### Calculated minimum direct gap, electron affinity and ionisation energy for films with (110) faces

This table gives calculated minimum direct gap, electron affinity and ionisation energy for 6 films with (110) faces. All values come from LDA calculations that we run in PySCF. The crystal structures come from an earlier relaxation with r2SCAN.

| crystal | crystal structure | film | minimum direct gap (eV) | electron affinity (eV) | ionisation energy (eV) |
|---|---|---|---|---|---|
| GeO2(110) | I-42d | 7.2 Å | 2.3 | 5.9 | 8.2 |
| Cd3SeS2(110) | Cmc2_1 | 6.3 Å | 1.8 | 4.3 | 6.1 |
| CdSe(110) | zinc blende | 4.4 Å | 1.9 | 4.1 | 6.0 |
| TlI(110) | CsCl type | 5.9 Å | 2.2 | 3.9 | 5.7 |
| HgSe(110) | zinc blende | 4.3 Å | 1.2 | 4.3 | 5.5 |
| SrH2(110) | fluorite | 8.3 Å | 1.3 | 2.3 | 3.6 |

Most crystals follow one pattern here: the larger the electron affinity, the higher the ionisation energy. Compared with CdSe(110), HgSe(110) goes against the trend. It has a larger electron affinity, 4.3 eV instead of 4.1 eV, and still its ionisation energy of 5.5 eV is lower than the 6.0 eV of CdSe(110).